This table holds distance to the site's neighbours and change in volume per atom of 12 point defects in crystals that contain sulfur, each computed with MACE-MPA-0 using MACE 0.3.16.

| crystal | crystal structure | defect | mean distance to neighbours (Å) | change in volume (%) |
|---|---|---|---|---|
| SnS2 | Fd-3m | 25% Mg | 2.639 | 7.8 |
| NiS | R3m | 16.7% Cl | 2.608 | 3.4 |
| Mg3Zn2CdS6 | P3m1 | 5.56% I | 2.901 | 1.9 |
| Zn4SeS3 | Pm | 16.7% Cl | 2.575 | 1.0 |
| LiTiS2 | P-3m1 | 12.5% As | 2.578 | 2.7 |
| MgCd3S4 | P-43m | Br-doped, cell of 32 atoms | 2.870 | 1.4 |
| Zn2SeS | P3m1 | Cu-doped, +3% biaxial strain in the (0001) plane, cell of 36 atoms | 2.430 | -0.1 |
| Cu2ZnSnS4 | I-4 | Ga-doped, cell of 40 atoms | 2.337 | 1.1 |
| CdS | R3m | Cu-doped, −0.75% biaxial strain in the (111) plane, cell of 32 atoms | 2.323 | -1.3 |
| ZnS | wurtzite | 25% P | 2.369 | 0.3 |
| NbTl3S4 | I-43m | 16.7% Hg | 3.444 | 2.8 |
| Zn2Cd3Se2S3 | Cm | Sb-doped, cell of 30 atoms | 2.648 | 2.5 |

NbTl3S4 with 16.7% Hg has the largest distance to the site's neighbours (3.444 Å), Cu-doped CdS the smallest (2.323 Å). Where the change in volume per atom is larger, the distance to the site's neighbours is larger in most cases. The comparison between NiS with 16.7% Cl and Mg3Zn2CdS6 with 5.56% I breaks the pattern. The change in volume per atom is 3.4 % for NiS with 16.7% Cl and 1.9 % for Mg3Zn2CdS6 with 5.56% I, but the distance to the site's neighbours of NiS with 16.7% Cl, 2.608 Å, is smaller than the 2.901 Å found for Mg3Zn2CdS6 with 5.56% I. LiTiS2 with 12.5% As against Br-doped MgCd3S4 breaks the tendency too. The change in volume per atom of LiTiS2 with 12.5% As is larger (2.7 % vs. 1.4 %), but its distance to the site's neighbours, 2.578 Å, is smaller than the 2.870 Å of Br-doped MgCd3S4.